**Films that contain aluminium: density of states near the Fermi level and work function**

I run BEEF-vdW calculations in VASP 6.6.1 for 7 films that contain aluminium, and the table shows the resulting density of states near the Fermi level and work function. The structures come from an earlier relaxation with r2SCAN, not with the method used here.

| crystal | crystal structure | film | DOS within 0.2 eV of the Fermi level (states/eV per atom) | work function (eV) |
|---|---|---|---|---|
| Al2Pt(311) | antifluorite | 14.2 Å | 0.44 | 4.577 |
| Al5Co2NiIr2(110) | P2/m | 7.9 Å | 0.60 | 4.625 |
| Ta2AlC(10-10) | P6_3/mmc | 13.3 Å | 0.47 | 4.414 |
| AlWO4(010) | P2_1/c | 9.0 Å | 0.43 | 4.993 |
| Zr3AlIn2(110) | P4/mmm | 4.4 Å | 1.96 | 3.871 |
| Ti5AlSb2(101) | I4/mcm | 11.5 Å | 1.19 | 4.032 |
| LaAlSi2(11-20) | P-3m1 | 4.2 Å | 0.53 | 3.988 |

Of all the crystals here, AlWO4(010) comes out with the largest work function (4.993 eV), while Zr3AlIn2(110) has the smallest (3.871 eV). The work function and the density of states near the Fermi level mostly run against each other. A larger work function usually comes with a lower density of states near the Fermi level. Against this tendency, Al5Co2NiIr2(110) has a larger work function than Ta2AlC(10-10) (4.625 eV against 4.414 eV) and yet a higher density of states near the Fermi level (0.60 states/eV per atom against 0.47 states/eV per atom). Compare Ti5AlSb2(101) and LaAlSi2(11-20). Their work function is nearly equal, 4.032 eV against 3.988 eV, yet the density of states near the Fermi level is 1.19 states/eV per atom for the one and 0.53 states/eV per atom for the other.